The outward shift of the neighbours and maximum shift of a host atom in this table rest on calculations with MACE-MPA-0 in MACE and cover 11 point defects in crystals that contain antimony.

```json
[
  {"crystal": "Al3In4Sb7", "crystal structure": "Cm", "defect": "Al vacancy (site 1 of 3), cell of 41 atoms", "mean outward shift of neighbours (Å)": -0.22, "max. shift of a host atom (Å)": 0.26},
  {"crystal": "Al3InSb4", "crystal structure": "P-43m", "defect": "In vacancy, cell of 31 atoms", "mean outward shift of neighbours (Å)": -0.33, "max. shift of a host atom (Å)": 0.33},
  {"crystal": "Zr4GeSb7", "crystal structure": "Pm", "defect": "Sb vacancy (site 7 of 7), cell of 23 atoms", "mean outward shift of neighbours (Å)": -0.07, "max. shift of a host atom (Å)": 0.27},
  {"crystal": "GeSb2Te3Se", "crystal structure": "–", "defect": "Ge vacancy, sheet, cell of 27 atoms", "mean outward shift of neighbours (Å)": -0.08, "max. shift of a host atom (Å)": 0.18},
  {"crystal": "Al2SbP", "crystal structure": "P-4m2", "defect": "Al-on-Sb antisite, cell of 32 atoms", "mean outward shift of neighbours (Å)": -0.08, "max. shift of a host atom (Å)": 0.13},
  {"crystal": "Al5Sb2P3", "crystal structure": "I-4m2", "defect": "P vacancy (site 1 of 2), cell of 29 atoms", "mean outward shift of neighbours (Å)": -0.32, "max. shift of a host atom (Å)": 0.45},
  {"crystal": "Al2In3SbP4", "crystal structure": "Cm", "defect": "In vacancy (next to 4 P), cell of 29 atoms", "mean outward shift of neighbours (Å)": -0.15, "max. shift of a host atom (Å)": 0.22},
  {"crystal": "Li2CuSb", "crystal structure": "F-43m", "defect": "Li vacancy (next to 4 Li and 4 Sb), cell of 31 atoms", "mean outward shift of neighbours (Å)": -0.20, "max. shift of a host atom (Å)": 0.39},
  {"crystal": "In5Sb2AsP2", "crystal structure": "Cm", "defect": "In vacancy (site 2 of 5), cell of 29 atoms", "mean outward shift of neighbours (Å)": -0.61, "max. shift of a host atom (Å)": 2.33},
  {"crystal": "LuScNi2Sb2", "crystal structure": "R3m", "defect": "Lu vacancy, cell of 23 atoms", "mean outward shift of neighbours (Å)": 0.02, "max. shift of a host atom (Å)": 0.08},
  {"crystal": "BiSb3Te4Se2", "crystal structure": "–", "defect": "Sb-on-Se antisite (next to 1 Bi and 5 Sb), sheet, cell of 20 atoms", "mean outward shift of neighbours (Å)": 0.05, "max. shift of a host atom (Å)": 0.10}
]
```

Crystals with a larger maximum shift of a host atom tend to have a smaller outward shift of the neighbours, though not in every case. Against the trend, the outward shift of the neighbours of the Sb vacancy in Zr4GeSb7 is larger than that of the In vacancy in Al2In3SbP4, −0.07 Å against −0.15 Å, although its maximum shift of a host atom is larger, 0.27 Å against 0.22 Å.

Averaged over the 4 crystals that contain indium, the outward shift of the neighbours is −0.33 Å. The remaining crystals average −0.10 Å. The Sb-on-Se antisite in BiSb3Te4Se2 shows the largest outward shift of the neighbours in the table, at 0.05 Å, while the In vacancy in In5Sb2AsP2 shows the smallest outward shift of the neighbours, at −0.61 Å.